Calculated density and formation energy for crystals that contain sulfur

For 14 crystals that contain sulfur, I calculated the density and formation energy with LDA in CP2K, and the results are in the table below. The average atomic mass column needs no calculation beyond the formula itself. With LDA, volumes tend to come out a little smaller than measured, which makes the densities a little too high.

```
crystal             density (g/cm³)  formation energy (eV/atom)  mean atomic mass (u)
CrSBr (Pmmn)                  4.343                      -0.974                    55
MoTeS (R3m)                   6.927                      -0.598                    85
Cd2SeS (P4/mmm)               6.731                      -0.507                    84
Ge4SnTe2S3 (I4mm)             5.525                      -0.203                    76
BiSbS3 (Cc)                   6.026                      -0.277                    85
Ge2Bi2Te3SeS (Cm)             6.829                      -0.122                   117
Sb2S3 (C2/m)                  4.933                      -0.289                    68
MgS (wurtzite)                2.087                      -1.442                    28
Y3AlCdS7 (P6_3)               4.410                      -1.797                    53
Pb5Te2Se2S (Imm2)             8.612                      -0.444                   148
In2TeSeS (R3m)                6.274                      -0.449                    94
VGeS4 (I4_1md)                3.862                      -0.599                    42
In2Te2S (R3m)                 6.476                      -0.365                   103
Cd2Si2Te3S3 (C2/m)            5.554                      -0.241                    76
```

Where the density is higher, the mean atomic mass tends to be higher too. MoTeS and In2Te2S go the other way. The density is 6.927 g/cm³ for MoTeS and 6.476 g/cm³ for In2Te2S, so higher for MoTeS, but the mean atomic mass of MoTeS is lower, 85 u against 103 u.

In2Te2S has the heavier atoms, yet it is less dense than MoTeS. The reason is that its atoms take up more room, 26.5 Å³ per atom against 20.4 Å³, and density is mean atomic mass divided by volume per atom. Looking at density, Pb5Te2Se2S comes out highest at 8.612 g/cm³ and MgS lowest at 2.087 g/cm³. The 4 crystals that contain selenium have a mean density of 7.111 g/cm³, and the others one of 5.014 g/cm³.